Distance to the site's neighbours and change in volume per atom across point defects in crystals that contain hafnium, calculated values

Below are the distance to the site's neighbours and change in volume per atom for 8 point defects in crystals that contain hafnium. All values come from MACE-MPA-0+D3(BJ) calculations that I ran in MACE.

```
crystal	crystal structure	defect	mean distance to neighbours (Å)	change in volume (%)
ZrHfO4	P-4m2	La-doped, cell of 24 atoms	2.400	5.9
HfTi3O8	Immm	11.1% Nb	2.009	1.5
ZrHfSe4	P-3m1	I-doped, cell of 36 atoms	2.988	1.5
Zr3HfO8	P-42m	8.33% Y	2.257	1.2
Hf3N4	I-43d	C-doped, cell of 28 atoms	2.387	0.5
HfS2	CdI2 type	Sb-doped, +3% biaxial strain in the (0001) plane, cell of 27 atoms	2.666	-0.1
Ba2ZrHfO6	Fm-3m	K-doped, cell of 40 atoms	3.028	-0.2
HfSi2SnO8	I-4m2	Ti-doped, cell of 48 atoms	2.137	-1.1
```

I find the largest distance to the site's neighbours for K-doped Ba2ZrHfO6, 3.028 Å, and the smallest distance to the site's neighbours for HfTi3O8 with 11.1% Nb, 2.009 Å. Comparing distance to the site's neighbours with change in volume per atom across these crystals gives no recognisable trend. Mean distance to the site's neighbours: 2.668 Å for the 4 crystals that contain zirconium, 2.300 Å for the others.